The 6 point defects in crystals that contain zinc considered here were each calculated with HSE06, using VASP 6.6.1, and their distance to the site's neighbours, gap between filled and empty levels and change in volume per atom are collected in the table.

| crystal | crystal structure | defect | mean distance to neighbours (Å) | gap between filled and empty levels (eV) | change in volume (%) |
|---|---|---|---|---|---|
| ZnO | zinc blende | 12.5% Pb | 2.251 | 1.7 | 8.1 |
| ZnS | P6_3mc | Sn-doped, cell of 32 atoms | 2.694 | 1.6 | 3.5 |
| ZnSnP2 | I-42d | 25% Br | 2.891 | 0.6 | 3.3 |
| KZn2BBr2O3 | R32 | Cd-doped, cell of 63 atoms | 2.176 | 5.1 | 1.3 |
| ZnSe | zinc blende | Hg-doped, cell of 54 atoms | 2.627 | 2.3 | 1.0 |
| ZnTe | zinc blende | 6.25% Cl | 2.683 | 0.0 | 0.4 |

On the whole, a larger gap between filled and empty levels is accompanied by a smaller distance to the site's neighbours. One departure from the trend concerns Sn-doped ZnS and ZnTe with 6.25% Cl. With 1.6 eV against 0.0 eV, Sn-doped ZnS has the larger gap between filled and empty levels, but its distance to the site's neighbours (2.694 Å) is larger than that of ZnTe with 6.25% Cl (2.683 Å). Among the crystals in the table, Cd-doped KZn2BBr2O3 has the largest gap between filled and empty levels, at 5.1 eV, and ZnTe with 6.25% Cl has the smallest gap between filled and empty levels, at 0.0 eV.